Here are 13 crystals of space group C2/m that contain oxygen with their density and volume per atom. The values were calculated with PET-OMat-S+D3(BJ), using UPET 0.3.1. I should add that the mean atomic mass was not calculated in the runs. You get it from the formula alone.

| crystal | density (g/cm³) | mean atomic mass (u) | volume per atom (Å³) |
|---|---|---|---|
| MgSn2O3 | 5.026 | 51.6 | 17.1 |
| AgNbO3 | 5.141 | 49.8 | 16.1 |
| Ba2TaBiO6 | 7.928 | 76.1 | 15.9 |
| Nb2O5 | 4.357 | 38.0 | 14.5 |
| GeSnO3 | 5.880 | 47.9 | 13.5 |
| NbAlO4 | 4.229 | 30.6 | 12.0 |
| TaAlO4 | 6.315 | 45.3 | 11.9 |
| VPO5 | 3.232 | 23.1 | 11.9 |
| GeSn3O8 | 6.602 | 46.4 | 11.7 |
| CuCrO2 | 5.468 | 36.9 | 11.2 |
| Na2GaCoO4 | 5.027 | 29.8 | 9.9 |
| Na2AlCoO4 | 4.336 | 24.5 | 9.4 |
| MgZnH4O4 | 3.248 | 15.8 | 8.1 |

As a rough guide, the crystals whose mean atomic mass is higher are mostly also the ones whose volume per atom is larger. An example that does not fit is GeSn3O8, whose mean atomic mass of 46.4 u is higher than the 30.6 u of NbAlO4, while its volume per atom, at 11.7 Å³, is smaller than the 12.0 Å³ of NbAlO4. The same kind of exception shows up for CuCrO2 and VPO5. Going by mean atomic mass, CuCrO2 is ahead with 36.9 u to 23.1 u, and still its volume per atom of 11.2 Å³ is smaller than the 11.9 Å³ we get for VPO5. The volume per atom ranges from 8.1 Å³ for MgZnH4O4 up to 17.1 Å³ for MgSn2O3.